The following 9 crystals that contain oxygen were calculated with PBE in Quantum ESPRESSO 7.5, and the table reports their mean nearest-neighbour distance, effective electron mass and density. The mean atomic mass column follows from the formula of each crystal and is included for reference.

| crystal | structure | mean nearest-neighbour distance (Å) | mean atomic mass (u) | electron mass (mₑ) | density (g/cm³) |
|---|---|---|---|---|---|
| AlFe2BiO6 | R3 | 1.983 | 44 | 1.722 | 6.53 |
| La2ZnO4 | Cmce | 2.184 | 58 | 1.270 | 6.69 |
| SrHfTiPbO6 | F-43m | 2.161 | 62 | 0.752 | 7.72 |
| La2O3 | Ia-3 | 2.430 | 65 | 0.652 | 5.81 |
| Li2ZnSi2O6 | P2 | 1.723 | 21 | 0.534 | 2.71 |
| YAl3O6 | C2/m | 1.847 | 27 | 0.394 | 3.77 |
| GeO2 | P6_222 | 1.752 | 35 | 0.382 | 3.44 |
| RbBiO2 | R-3m | 2.581 | 82 | 0.343 | 7.08 |
| AlGa3O6 | Cm | 1.875 | 33 | 0.266 | 5.23 |

Crystals with a higher mean atomic mass tend to have a larger mean nearest-neighbour distance as well, although the trend is not without exceptions. The trend does not hold for SrHfTiPbO6 and La2ZnO4. Although the mean atomic mass of SrHfTiPbO6 is higher (62 u compared with 58 u), its mean nearest-neighbour distance of 2.161 Å is smaller than the 2.184 Å of La2ZnO4.